For 10 crystals with the hcp structure, the c-axis Drude plasma energy and lattice parameter a were calculated with PBEsol using GPAW 26.7.0, and the results are collected below.

```
crystal  c-axis Drude plasma energy (eV)  a (Å)
Zr                                  4.50   3.18
Pb                                  9.30   3.44
Ti                                  4.00   2.90
Lu                                  5.50   3.45
Sc                                  5.06   3.28
Hf                                  4.38   3.17
Re                                  8.82   2.75
Y                                   5.25   3.60
Ba                                  2.42   4.35
Pt                                  8.16   2.73
```

Looking at the c-axis Drude plasma energy, Ba is at the low end of the table with 2.42 eV and Pb at the high end with 9.30 eV. No clear link between the c-axis Drude plasma energy and the lattice parameter a shows up in these results.